## Mean nearest-neighbour distance and elastic constant C11 of crystals of space group P3m1

This report covers 18 crystals of space group P3m1. Their mean nearest-neighbour distance and elastic constant C11 were obtained from optB88-vdW calculations carried out with CP2K.

\begin{tabular}{lrr}
\hline
crystal & mean nearest-neighbour distance (Å) & C11 (GPa) \\
\hline
BaIBr & 3.315 & 29.62 \\
CdIBr & 2.914 & 43.62 \\
ZnPbTe2 & 2.814 & 48.49 \\
ZnPbSe2 & 2.622 & 56.81 \\
BaTiS3 & 2.604 & 76.52 \\
Zn3HgSeS3 & 2.410 & 88.69 \\
BaZrS3 & 2.697 & 89.43 \\
Sn3Se5S & 2.756 & 96.47 \\
AlInAsP & 2.504 & 108.76 \\
Ti3Se5S & 2.538 & 115.44 \\
ZrSeS & 2.625 & 123.57 \\
WSnSe2S2 & 2.575 & 130.43 \\
SiSeS & 2.405 & 166.94 \\
Pt4Se5S3 & 2.498 & 170.58 \\
NbWSe2S2 & 2.502 & 180.64 \\
WMoSe2S2 & 2.472 & 201.82 \\
Mo2SeS3 & 2.447 & 206.84 \\
ScInN2 & 2.126 & 211.70 \\
\hline
\end{tabular}

Sorted from the highest elastic constant C11 to the lowest elastic constant C11, the list starts with ScInN2 at 211.70 GPa and ends with BaIBr at 29.62 GPa. The mean nearest-neighbour distance and the elastic constant C11 broadly run against each other here. Where the mean nearest-neighbour distance is larger, the elastic constant C11 is mostly lower. The tendency does not hold for WSnSe2S2 and Zn3HgSeS3. The mean nearest-neighbour distance of WSnSe2S2 is larger, 2.575 Å compared with 2.410 Å, but its elastic constant C11, 130.43 GPa, is higher than that of Zn3HgSeS3, 88.69 GPa. A further exception is Sn3Se5S compared with ZnPbSe2: Sn3Se5S has the larger mean nearest-neighbour distance (2.756 Å against 2.622 Å), yet its elastic constant C11 is higher (96.47 GPa against 56.81 GPa). The mean nearest-neighbour distance of Zn3HgSeS3 (2.410 Å) is very close to that of Mo2SeS3 (2.447 Å), while the elastic constant C11 is clearly different: 88.69 GPa for Zn3HgSeS3 and 206.84 GPa for Mo2SeS3. The mean elastic constant C11 is 64.66 GPa among the 3 crystals that contain zinc and 130.16 GPa among the rest.

These results do not establish that all of the crystals can be made. Some of them have so far existed only on paper.